Effective hole mass, effective electron mass and minimum direct gap of crystals that contain indium

Below are 10 crystals that contain indium. The columns give their effective hole mass, effective electron mass and minimum direct gap. These values come from rSCAN calculations in GPAW 26.7.0. All structures had been relaxed with PBEsol before this step.

| crystal | structure | hole mass (mₑ) | electron mass (mₑ) | minimum direct gap (eV) |
|---|---|---|---|---|
| AlInAs2 | P-4m2 | 0.2 | 0.08 | 1.2 |
| GaIn3P4 | P-43m | 0.2 | 0.09 | 1.3 |
| AlIn2N3 | P3m1 | 0.3 | 0.10 | 0.7 |
| GaInTeS | Pmn2_1 | 0.4 | 0.26 | 1.4 |
| InAlN2 | R3m | 0.4 | 0.16 | 1.2 |
| GaInS2 | Pmn2_1 | 0.5 | 0.29 | 2.1 |
| Al2GaInN4 | P-42m | 0.5 | 0.23 | 2.4 |
| NaInSe2 | R-3m | 0.6 | 0.35 | 1.7 |
| In2S3 | R-3c | 0.7 | 0.11 | 1.3 |
| AlInO3 | P6_3/mmc | 1.5 | 0.29 | 3.3 |

AlInO3 has the largest minimum direct gap in the table, at 3.3 eV. AlIn2N3 has the smallest, at 0.7 eV. The minimum direct gap mostly grows with the effective electron mass. A few crystals may break this pattern. Compare InAlN2 with GaIn3P4. The effective electron mass is larger for InAlN2, at 0.16 mₑ against 0.09 mₑ. The minimum direct gap of InAlN2, 1.2 eV, is nevertheless smaller than that of GaIn3P4, 1.3 eV.